Listed are 10 point defects in crystals that contain selenium with their density of states near the Fermi level and distance to the site's neighbours, all computed at the PBEsol level in GPAW.

```
crystal    crystal structure                                             defect  DOS within 0.4 eV of the Fermi level (states/eV per atom)  mean distance to neighbours (Å)
GaTlTeSe                   –                                    11.1% As, sheet                                                        0.1                           2.6379
CdSnSe2               P4/mmm                         Sb-doped, cell of 32 atoms                                                        0.2                           2.9104
PtSe2                      –                                     12.5% P, sheet                                                        0.3                           2.3364
Hf2TeSe2S                  –                                    8.33% Nb, sheet                                                        0.3                           2.6342
ZrHfSeC                  R3m  14.3% P, −2.4% biaxial strain in the (0001) plane                                                        0.3                           2.6959
HfTeSe                     –                                      25% Nb, sheet                                                        0.4                           2.7093
NbWSe4                     –                                    16.7% Bi, sheet                                                        0.4                           2.7968
KCu4Se3               P4/mmm                         Cs-doped, cell of 32 atoms                                                        0.5                           3.4728
TaSe2                      –                                    12.5% Cl, sheet                                                        0.5                           2.5665
Ti3Te2Se2                 Pm                                           12.5% Br                                                        0.6                           2.6712
```

The distance to the site's neighbours is largest for Cs-doped KCu4Se3 and smallest for PtSe2 with 12.5% P, at 3.4728 Å and 2.3364 Å. In this table, the density of states near the Fermi level does not follow the distance to the site's neighbours in any clear way. The distance to the site's neighbours of GaTlTeSe with 11.1% As (2.6379 Å) nearly matches that of Ti3Te2Se2 with 12.5% Br (2.6712 Å), while the density of states near the Fermi level differs clearly, 0.1 states/eV per atom against 0.6 states/eV per atom.